We ran MACE-MPA-0 calculations in MACE for 20 point defects in crystals that contain aluminium. The table shows the resulting distance to the site's neighbours and change in volume per atom.

```
crystal     crystal structure                                                               defect  mean distance to neighbours (Å)  change in volume (%)
ScAl3N4                    Pm                                                               25% Si                             2.43                 17.65
AlAgTe2                 I-42d                                                               25% Sn                             2.95                  4.15
ScAl4InN6                  Cm                                           Pb-doped, cell of 36 atoms                             2.21                  3.65
AlGa2N3                  P3m1                                           Hg-doped, cell of 24 atoms                             2.19                  2.88
Ti3AlC                  Pm-3m                                                               25% Pb                             3.00                  2.07
GaAlAs2                 I-4m2                                           Hg-doped, cell of 32 atoms                             2.63                  1.86
MnAl2O4                spinel                                           Zn-doped, cell of 28 atoms                             2.12                  1.84
Al2O3                     R-3                                            F-doped, cell of 40 atoms                             2.13                  1.16
InAlN2                  I-42d  Pb-doped, +1.2% biaxial strain in the (001) plane, cell of 32 atoms                             2.25                  1.11
AlInP2                  P-4m2                                           Pb-doped, cell of 32 atoms                             2.68                  0.93
InAlSb2                   R3m                  14.3% Sn, +0.75% biaxial strain in the (0001) plane                             2.89                  0.76
AlP               zinc blende                                           Se-doped, cell of 54 atoms                             2.55                  0.58
Al3In3AsP5               P3m1                                           Pb-doped, cell of 48 atoms                             2.68                  0.47
YSc3AlN5                   Cm                                           Mg-doped, cell of 30 atoms                             2.34                  0.46
Al2Ni3Pt3                Pmmm                    12.5% Fe, +2.4% biaxial strain in the (001) plane                             2.62                  0.11
AlGaW2B2                 Amm2                                           Zn-doped, cell of 30 atoms                             2.31                 −0.15
CaAl2Si2                P-3m1                                                               25% Ga                             2.52                 −0.17
VAl                    P4/mmm                                                             12.5% Ga                             2.73                 −0.31
AlAgO2               P6_3/mmc                                           Si-doped, cell of 32 atoms                             1.85                 −0.58
Al5SbAs4                  R3m                                            P-doped, cell of 30 atoms                             2.41                 −0.82
```

We find no clear link between change in volume per atom and distance to the site's neighbours in this data. Take the 3 crystals that contain oxygen. On average, their distance to the site's neighbours is 2.03 Å. The other crystals average 2.55 Å. The distance to the site's neighbours is largest for Ti3AlC with 25% Pb (3.00 Å) and smallest for Si-doped AlAgO2 (1.85 Å).